Net spin moment per atom and density of states near the Fermi level of crystals of space group Fm-3m

Calculated net spin moment per atom and density of states near the Fermi level for 12 crystals of space group Fm-3m follow. Method: WC, program: SIESTA. The crystal structures used here had been relaxed with PBEsol. Mean atomic mass follows directly from composition and needs no calculation.

\begin{tabular}{lrrr}
\hline
crystal & net moment per atom (μB) & mean atomic mass (u) & DOS within 0.2 eV of the Fermi level (states/eV per atom) \\
\hline
Ca2CuWO6 & 0.00 & 42 & 0.364 \\
K2MoCl6 & 0.22 & 43 & 0.540 \\
La2AlFeO6 & 0.38 & 46 & 0.631 \\
AlFe3 & 1.49 & 49 & 0.842 \\
La2AlRuO6 & 0.07 & 50 & 0.393 \\
Sr2CrWO6 & 0.20 & 51 & 0.148 \\
Sr2CuWO6 & 0.00 & 52 & 0.374 \\
TaRuSn2O6 & 0.05 & 62 & 0.411 \\
Ba2CuWO6 & 0.00 & 62 & 0.395 \\
FeNi6Pt & 0.87 & 75 & 1.116 \\
CoNi6Pt & 0.74 & 76 & 1.513 \\
CuWPb2O6 & 0.00 & 76 & 0.390 \\
\hline
\end{tabular}

Averaged over the 3 crystals that contain iron, net spin moment per atom is 0.91 μB. Over the remaining crystals it is 0.14 μB. Density of states near the Fermi level and net spin moment per atom tend to rise together: where density of states near the Fermi level is higher, net spin moment per atom is usually larger. Ba2CuWO6 and Sr2CrWO6 go against this tendency. Ba2CuWO6 has the higher density of states near the Fermi level (0.395 states/eV per atom against 0.148 states/eV per atom), yet its net spin moment per atom is smaller: 0.00 μB against 0.20 μB.